Table of formation energy and mean nearest-neighbour distance for crystals of four elements

Listed are 10 crystals of four elements with their formation energy and mean nearest-neighbour distance, as calculated in VASP with PBE.

| crystal | formation energy (eV/atom) | mean nearest-neighbour distance (Å) |
|---|---|---|
| Y2Sc2GaN5 (I4/mmm) | -1.3741 | 2.179 |
| TiTa4WC6 (P3m1) | -0.5623 | 2.213 |
| Y2ScClO4 (P4/mmm) | -3.1411 | 2.325 |
| Al3GaFeNi3 (P4mm) | -0.5176 | 2.494 |
| KZrCuS3 (Cmcm) | -1.2843 | 2.504 |
| In2NiCu2Ag (P-6m2) | 0.0962 | 2.617 |
| ZrHfSnS6 (P3m1) | -0.8594 | 2.639 |
| Fe2NiCuPt4 (P4/mmm) | -0.1918 | 2.665 |
| CuPdPtSn (F-43m) | -0.3540 | 2.749 |
| GaInBiI (P6_3mc) | -0.1091 | 2.884 |

In most pairs of crystals, the one with the higher formation energy also had the larger mean nearest-neighbour distance. Against this tendency, In2NiCu2Ag had a higher formation energy than CuPdPtSn (0.0962 eV/atom and -0.3540 eV/atom) but a smaller mean nearest-neighbour distance (2.617 Å and 2.749 Å). Of the crystals listed, GaInBiI had the largest mean nearest-neighbour distance, 2.884 Å, and Y2Sc2GaN5 the smallest mean nearest-neighbour distance, 2.179 Å.